The table lists the mean nearest-neighbour distance, density and formation energy of 13 crystals that contain titanium, calculated with PET-OMAD-S in UPET.

```
crystal	structure	mean nearest-neighbour distance (Å)	density (g/cm³)	formation energy (eV/atom)
TiTaAl5W	P4/mmm	2.74	7.247	-0.207
ZrTi4Nb3N8	R3m	2.14	6.946	-1.664
ZrHfTi2Si4Ge4	C2	2.63	6.747	-0.565
LiTiPt2	Heusler	2.63	13.183	-0.812
Ti2MoCN2	Imm2	2.09	6.643	-1.210
Ti2W2Si3Ge	Pmm2	2.60	8.833	-0.331
SrTi2SnS6	P4/mmm	2.54	3.956	-1.164
TiH2	fluorite	1.89	3.958	-0.597
ZrTi2NbSi8	Pm	2.51	4.753	-0.654
TiTaRh6	Fm-3m	2.70	12.597	-0.642
TiCuPtW	P4mm	2.64	14.037	-0.203
Sc2TiN3	Immm	2.16	4.786	-2.061
Ti2TaVSi4	Pmmm	2.53	6.441	-0.474
```

As a rule, a higher density goes with a larger mean nearest-neighbour distance, though not in every case. Compare Ti2MoCN2 (density 6.643 g/cm³, mean nearest-neighbour distance 2.09 Å) with SrTi2SnS6 (density 3.956 g/cm³, mean nearest-neighbour distance 2.54 Å). The density is higher for Ti2MoCN2, but the mean nearest-neighbour distance is smaller, contrary to the tendency.